None of the numbers in this table were measured. They are the band gaps of 16 crystals that contain indium, computed with revTPSS in VASP. The atomic positions and cell shapes come from an earlier relaxation with PBE+D3(BJ), a different method from the one used for the values themselves. The mean atomic mass in the table is not a result of the calculations. It follows directly from the chemical formula.

| crystal | structure | mean atomic mass (u) | band gap (eV) |
|---|---|---|---|
| VInP2Br2 | P-6m2 | 64.6 | 0.000 |
| In2SbBr | P-6m2 | 107.8 | 0.000 |
| GaInSeS | P3m1 | 73.9 | 0.754 |
| In2SeS | Pm | 85.2 | 0.663 |
| In2BiSbTe6 | R3m | 132.6 | 0.000 |
| NbInSe2S2 | Pm | 71.6 | 0.000 |
| In2SeS | P-6m2 | 85.2 | 0.690 |
| Ga3In3Te2Se4 | Cm | 93.7 | 0.536 |
| GaIn3Se2S2 | P3m1 | 79.5 | 0.613 |
| GaInSe2 | R3m | 85.6 | 0.447 |
| In2BiSb | P4mm | 140.1 | 0.000 |
| Ga2In2SeS3 | P3m1 | 68.0 | 0.932 |
| InAgCl4 | C2/m | 60.7 | 1.942 |
| In3B5N8 | P3m1 | 31.9 | 0.000 |
| Ga3InSe4 | P3m1 | 80.0 | 0.712 |
| InBP2 | P-3m1 | 46.9 | 0.000 |

Of the crystals in the table, 3 contain antimony. Their mean band gap is 0.000 eV, against 0.561 eV for the others. Knowing the band gap of a crystal here tells us little about its mean atomic mass.